The table below lists 6 point defects in crystals that contain tungsten with their maximum gap near the Fermi level, maximum shift of a host atom, outward shift of the neighbours and defect formation energy. All values were calculated with PBE in CP2K.

| crystal | crystal structure | defect | max. gap near the Fermi level (eV) | max. shift of a host atom (Å) | mean outward shift of neighbours (Å) | defect formation energy (eV) |
|---|---|---|---|---|---|---|
| WS2 | – | S-on-W antisite, sheet, cell of 36 atoms | 0.5 | 0.110 | 0.1 | 7.48 |
| W3TeS5 | – | W vacancy (next to 5 S and 1 Te), sheet, cell of 26 atoms | 0.6 | 0.490 | 0.0 | 5.60 |
| W2MoS6 | – | Mo vacancy, sheet, cell of 35 atoms | 0.7 | 0.070 | 0.1 | 6.71 |
| Cd2WMoO8 | P2 | O vacancy (site 4 of 4), cell of 23 atoms | 1.4 | 0.824 | 0.4 | 4.02 |
| WSeS | – | Se-on-S antisite, sheet, cell of 36 atoms | 1.7 | 0.050 | 0.0 | 0.46 |
| WMoPb2O8 | I-4 | Pb vacancy (site 2 of 2), cell of 23 atoms | 2.0 | 0.785 | 0.2 | 5.43 |

In most cases, the crystal with the larger maximum shift of a host atom also has the larger outward shift of the neighbours. An exception: the W vacancy in W3TeS5 has a maximum shift of a host atom of 0.490 Å and the Mo vacancy in W2MoS6 one of 0.070 Å, so the maximum shift of a host atom of the W vacancy in W3TeS5 is larger. Even so, the outward shift of the neighbours of the W vacancy in W3TeS5 (0.0 Å) is smaller than that of the Mo vacancy in W2MoS6 (0.1 Å).

All defects here are neutral. Their energies refer to atoms exchanged with the pure elements.